Computed minimum optical phonon frequency and c-axis phonon-limited resistivity at 300 K for crystals that contain hafnium

For 10 crystals that contain hafnium, the minimum optical phonon frequency and c-axis phonon-limited resistivity at 300 K have been calculated with PBEsol, using the unnamed code. The results are collected in the table below.

```
crystal    structure  min. optical phonon at Γ (cm⁻¹)  c-axis phonon-limited resistivity at 300 K (μΩ cm)
HfTiB2        P4/mmm                            166.5                                               10.23
HfTi2TaN4      I-4m2                            146.4                                               24.09
HfNbCN          P3m1                            163.7                                               15.53
HfTi2N3        P-3m1                            146.4                                               17.22
ZrHfTi2N4     P4/mmm                            119.8                                               19.44
ZrHf2NbN4      I-4m2                            128.7                                               34.38
ZrHfN2        P4/mmm                            176.7                                               11.01
Zr2HfAlN4      I-4m2                             68.3                                               43.30
Hf2TaC3        P-3m1                            106.1                                               16.69
HfTaCN        P4/mmm                            151.4                                               15.41
```

The minimum optical phonon frequency ranges from 68.3 cm⁻¹ for Zr2HfAlN4 to 176.7 cm⁻¹ for ZrHfN2. Where the c-axis phonon-limited resistivity at 300 K is higher, the minimum optical phonon frequency is usually lower. The comparison of HfTi2TaN4 with Hf2TaC3 runs against this tendency. Although the c-axis phonon-limited resistivity at 300 K of HfTi2TaN4 is higher, at 24.09 μΩ cm compared with 16.69 μΩ cm, its minimum optical phonon frequency of 146.4 cm⁻¹ is higher than the 106.1 cm⁻¹ of Hf2TaC3.